Crystals of space group I-4m2: band gaps

For 8 crystals of space group I-4m2, the table gives the band gaps as calculated in VASP at the LAK level. Before the calculations, each structure was relaxed using PBEsol. Unlike the other columns, the mean atomic mass is fixed by the formula alone.

| crystal | mean atomic mass (u) | band gap (eV) |
|---|---|---|
| GeBiSbSe4 | 102.8 | 0.00 |
| GeSb2Se4 | 90.3 | 0.00 |
| GeSb2S4 | 63.5 | 0.00 |
| GeSb2Te4 | 118.1 | 0.00 |
| Si5Sn | 43.2 | 0.77 |
| Al3BiAs2 | 73.3 | 1.32 |
| La3Ti2N3O4 | 51.5 | 1.58 |
| AlB2N3 | 15.1 | 4.21 |

- Averaged over the 4 crystals that contain germanium, the band gap is 0.00 eV. For the rest it is 1.97 eV.
- There is a tendency for the band gap to be smaller when the mean atomic mass is higher.
- Al3BiAs2 and GeSb2S4 go against this tendency. Al3BiAs2 has the higher mean atomic mass (73.3 u against 63.5 u), yet its band gap is larger: 1.32 eV against 0.00 eV.